The table below lists the density, elastic constant C12 and elastic constant C44 of 13 crystals of the CsCl type, calculated with r2SCAN in VASP.

```
crystal  density (g/cm³)  C12 (GPa)  C44 (GPa)
YRh                 7.97       94.3       38.7
LuAu               14.28       79.3       50.0
CaHg                7.51       31.4       30.8
InPb                9.24       45.5       10.1
ThP                 9.70       66.0       27.7
TiOs               13.49      147.8      126.4
FeSi                6.86      157.4      110.0
BaHg                7.81       18.6       16.4
ScRh                7.39      112.1       58.7
LuAg               10.69       67.4       41.9
CaIn                4.53       30.8       39.8
ScCd                5.96       61.6       63.3
SrHg                7.66       22.9       20.1
```

If you compare the elastic constant C44 and the elastic constant C12 column, you will see that a higher elastic constant C44 mostly goes with a higher elastic constant C12. ScCd and YRh go against this tendency. The elastic constant C44 is 63.3 GPa for ScCd and 38.7 GPa for YRh, so it is higher for ScCd, but the elastic constant C12 of ScCd is lower: 61.6 GPa compared with 94.3 GPa.

A further exception appears when CaIn is compared with ThP. The elastic constant C44 of CaIn is higher, at 39.8 GPa versus 27.7 GPa, while the elastic constant C12 of CaIn is lower, at 30.8 GPa versus 66.0 GPa. The 3 crystals that contain mercury have a mean elastic constant C12 of 24.3 GPa, the others one of 86.2 GPa.